**Results for films that contain zinc: minimum direct gap and ionisation energy**

The table lists minimum direct gap and ionisation energy for 7 films that contain zinc. We compute all values with r2SCAN in VASP.

```
crystal           crystal structure    film  minimum direct gap (eV)  ionisation energy (eV)
MgZn4SeS4(11-20)                R3m   3.9 Å                      3.2                   6.193
MgZn2Te3(100)                  Imm2   6.5 Å                      2.5                   5.611
MgZn3CdSe5(100)                Imm2   6.1 Å                      2.1                   5.845
ZnCdTeSe(11-20)                 R3m   6.5 Å                      2.0                   5.684
CaZn2Sb2(10-11)               P-3m1  13.6 Å                      0.7                   4.006
MgZn2N2(11-20)                P-3m1   6.6 Å                      1.1                   4.562
ZnO(10-10)                 wurtzite   8.4 Å                      1.4                   5.884
```

Among these crystals, MgZn4SeS4(11-20) shows the highest ionisation energy (6.193 eV), while CaZn2Sb2(10-11) shows the lowest (4.006 eV). The table shows the ionisation energy mostly following the minimum direct gap: larger minimum direct gap, higher ionisation energy.

MgZn2Te3(100) and ZnO(10-10) do not fit the tendency. With the larger minimum direct gap (2.5 eV against 1.4 eV), MgZn2Te3(100) still has the lower ionisation energy (5.611 eV against 5.884 eV). Among these crystals, 3 contain selenium. Their ionisation energy averages 5.907 eV, while the rest average 5.016 eV.